Table of Poisson's ratio and maximum zone-centre phonon frequency without LO shift, crystals that contain aluminium

Scope: 10 crystals that contain aluminium. Quantities: Poisson's ratio and maximum zone-centre phonon frequency without LO shift. All were calculated with PBEsol in the unnamed plane-wave code.

```
crystal,structure,Poisson's ratio,"max. phonon at Γ, no LO shift (cm⁻¹)"
AlGa3InN5,R3m,0.28,764.0
Hf3AlC2,P6_3/mmc,0.19,625.8
Al3Cu2Ru,P4/mmm,0.27,397.6
NbAl5,R-3c,0.19,382.2
Al3CuPt,P3m1,0.27,374.8
NbAl2Ru3,P4/mmm,0.29,371.2
AlW2,Fmmm,0.30,357.3
ZnAlSbTe,R3m,0.28,318.4
TiTaAlW,P4mm,0.30,311.2
AlCu2Ag,Heusler,0.42,248.5
```

Crystals with a higher Poisson's ratio mostly have a lower maximum zone-centre phonon frequency without LO shift. The trend fails for AlGa3InN5 and NbAl5. Of the two, AlGa3InN5 has the higher Poisson's ratio, at 0.28 against 0.19. Yet its maximum zone-centre phonon frequency without LO shift of 764.0 cm⁻¹ is higher than the 382.2 cm⁻¹ of NbAl5. The maximum zone-centre phonon frequency without LO shift of AlGa3InN5 is the highest in the set (764.0 cm⁻¹). The maximum zone-centre phonon frequency without LO shift of AlCu2Ag is the lowest (248.5 cm⁻¹).